The table holds calculated minimum direct gap and effective hole mass. It covers 12 crystals that contain tin. The calculations used SCAN in VASP. The geometries come from an earlier relaxation with rev-vdW-DF2. The mean atomic mass is taken directly from the formula.

```
crystal           minimum direct gap (eV)  hole mass (mₑ)  mean atomic mass (u)
Ge3SnTeSe3 (Pm)                       0.6           0.235                    88
GeSnSe2 (P2_1/m)                      0.9           0.242                    87
GeSnS2 (P2_1/m)                       1.1           0.418                    64
GeSnO2 (P2_1/m)                       2.1           0.594                    56
Sn3Se2S4 (P3m1)                       1.4           0.686                    71
SnPbNF (Amm2)                         1.3           0.692                    90
MgSnS2 (P4mm)                         1.5           0.737                    52
SnO (Pmn2_1)                          2.3           0.850                    67
CdSn3O4 (P4mm)                        1.4           0.861                    67
MgSn3O4 (P4mm)                        2.1           0.918                    56
SnPbBr4 (P2/m)                        2.4           0.948                   108
GeSnO2 (Cmc2_1)                       2.4           0.959                    56
```

The effective hole mass ranges from 0.235 mₑ for Ge3SnTeSe3 to 0.959 mₑ for GeSnO2 (Cmc2_1). In most cases a larger minimum direct gap goes with a larger effective hole mass. This is a tendency, not a law. An exception: GeSnO2 (P2_1/m) has a larger minimum direct gap than CdSn3O4 (2.1 eV against 1.4 eV). Its effective hole mass is smaller all the same (0.594 mₑ against 0.861 mₑ).